**Project table of crystals that contain aluminium with density, volume per atom and minimum direct gap**

For this entry we calculated the density, volume per atom and minimum direct gap of 14 crystals that contain aluminium, using WC as implemented in GPAW. The mean atomic mass column is taken from the formula, not from any of the runs.

```
crystal	mean atomic mass (u)	density (g/cm³)	volume per atom (Å³)	minimum direct gap (eV)
AlB3P4 (P-4m2)	22.9	2.8	13.5	0.5
Al3GaAs2N2 (P-4m2)	41.1	4.2	16.1	0.5
Al3SbAs2 (P3m1)	58.8	3.9	24.9	0.7
Al3Sb2As (I-4m2)	66.6	4.1	27.0	0.9
AlSb (wurtzite)	74.4	4.2	29.1	1.0
Al2GaAs3 (P3m1)	58.1	4.2	23.0	1.0
AlIn3P4 (P-4m2)	61.9	4.3	24.0	1.1
Al2GaInP4 (Amm2)	45.3	3.5	21.6	1.3
AlGa3P4 (P-4m2)	45.0	3.6	20.6	1.5
AlGa2P3 (I-4m2)	43.2	3.5	20.6	1.7
MgAl2S4 (spinel)	29.5	2.6	18.7	2.5
CaAl2S4 (spinel)	31.8	2.5	20.8	2.6
Al5InN6 (P2/m)	27.8	5.1	9.1	3.5
AlN (wurtzite)	20.5	3.2	10.5	4.1
```

Where the volume per atom is larger, the mean atomic mass is usually higher too. Take CaAl2S4 (volume per atom 20.8 Å³, mean atomic mass 31.8 u) and AlGa3P4 (volume per atom 20.6 Å³, mean atomic mass 45.0 u). The first has the larger volume per atom, but its mean atomic mass is lower, which goes against the trend.